**Screening of films that contain aluminium by minimum direct gap and ionisation energy**

The table below lists the minimum direct gap and ionisation energy of 10 films that contain aluminium, all calculated with PW91 in VASP 6.6.1. We took structures that had already been relaxed with PBEsol.

| crystal | crystal structure | film | minimum direct gap (eV) | ionisation energy (eV) |
|---|---|---|---|---|
| ScAlO3(11-20) | R3c | 10.1 Å | 3.918 | 6.691 |
| Al2S3(10-10) | R-3c | 7.0 Å | 2.293 | 6.283 |
| LiAlO2(001) | P4_12_12 | 4.7 Å | 3.512 | 6.132 |
| GaAlP2(11-20) | R3m | 9.6 Å | 1.494 | 5.575 |
| Al2AsP(11-20) | R3m | 9.9 Å | 1.276 | 5.533 |
| AlB2N3(100) | I-4m2 | 8.1 Å | 1.433 | 5.393 |
| AlIn2P3(010) | Imm2 | 18.2 Å | 1.522 | 5.325 |
| ScAlN2(010) | C2/m | 7.6 Å | 0.791 | 3.852 |
| Ba9Al2GaN9(0001) | – | 8 Å, Al at the surface | 0.793 | 2.915 |
| Sc2AlN3(100) | Cmc2_1 | 16.0 Å | 0.888 | 2.727 |

Sorting the table by minimum direct gap shows that the ionisation energy mostly increases along with it, in the sense that a larger minimum direct gap tends to go with a higher ionisation energy. Compare AlIn2P3(010) with Al2AsP(11-20): the minimum direct gap is larger for AlIn2P3(010) (1.522 eV against 1.276 eV), while the ionisation energy is lower (5.325 eV against 5.533 eV). Splitting the table helps here: crystals that contain nitrogen (4 of them) average 0.976 eV in minimum direct gap, the remaining ones 2.336 eV.